Selected crystals of space group P2 that contain sulfur: calculated formation energy and band gap

Values of formation energy and band gap are given for 10 crystals of space group P2 that contain sulfur. They were obtained from r2SCAN calculations run in GPAW. The mean atomic mass is not a calculated result. It follows from the chemical formula.

```
crystal,mean atomic mass (u),formation energy (eV/atom),band gap (eV)
Pb6TeSe3S2,139.3,-0.63,0.7
Hg6TeSe3S2,136.0,-0.21,0.9
Cd6TeSe3S2,91.9,-0.64,0.5
Zn2Cd2TeSe2S,84.1,-0.73,1.1
ZrWSn2Se4S4,79.7,-0.72,0.0
ZrSnTeS3,72.3,-0.82,1.5
ZnCd5SeS5,72.2,-0.83,1.5
Zn6TeSe3S2,68.4,-0.65,1.0
AlCuMo2S8,44.9,-0.51,0.0
Mg3ZnBe2Cd2S8,39.9,-1.22,3.2
```

Of the crystals listed, Hg6TeSe3S2 has the highest formation energy (-0.21 eV/atom) and Mg3ZnBe2Cd2S8 the lowest (-1.22 eV/atom). Crystals with a larger band gap tend to have a lower formation energy. A deviation: Hg6TeSe3S2 has band gap 0.9 eV and formation energy -0.21 eV/atom, while ZrWSn2Se4S4 has band gap 0.0 eV and formation energy -0.72 eV/atom. Although the band gap of Hg6TeSe3S2 is larger, its formation energy is higher.